17 films that contain antimony, each with its band gap and surface energy. The numbers come from my r2SCAN calculations in VASP.

| crystal | crystal structure | film | band gap (eV) | surface energy (J/m²) |
|---|---|---|---|---|
| In5Sb2AsP2(11-20) | R3m | 6.5 Å | 0.7 | 0.53 |
| YPtSb(110) | half-Heusler | 9.2 Å | 0.0 | 1.24 |
| Na3Sb(110) | Fm-3m | 5.3 Å | 0.6 | 0.37 |
| CdSb2(100) | Pna2_1 | 11.3 Å | 1.0 | 0.26 |
| NaMgSb(001) | P4/nmm | 7.6 Å | 1.8 | 0.25 |
| Ga4BSb2As3(11-20) | R3m | 8.0 Å | 0.8 | 0.62 |
| BSb(110) | zinc blende | 7.4 Å | 0.4 | 1.30 |
| TiCoSb(110) | half-Heusler | 8.3 Å | 0.3 | 1.90 |
| Li9Bi2Sb(001) | Immm | 7.0 Å | 0.9 | 0.59 |
| AlSb(110) | zinc blende | 6.5 Å | 0.3 | 0.69 |
| ZnSb(001) | Pbca | 4.0 Å | 1.0 | 0.44 |
| RhSb3(110) | Im-3 | 9.8 Å | 0.0 | 1.02 |
| NiCuSb2(10-10) | P-3m1 | 14.0 Å | 0.0 | 0.73 |
| In3SbAsP(010) | Imm2 | 8.9 Å | 0.9 | 0.51 |
| Ga3In2SbAs4(100) | I-4m2 | 6.3 Å | 0.0 | 0.62 |
| BaCdSbF(100) | P4/nmm | 6.8 Å | 0.6 | 0.59 |
| OsSb2(100) | Pnnm | 8.9 Å | 0.0 | 1.99 |

The surface energy is highest for OsSb2(100), with 1.99 J/m², and lowest for NaMgSb(001), with 0.25 J/m². Crystals with a higher surface energy mostly have a smaller band gap. BSb(110) and Ga3In2SbAs4(100) go against this. BSb(110) has the higher surface energy (1.30 J/m² against 0.62 J/m²), yet its band gap is larger: 0.4 eV against 0.0 eV.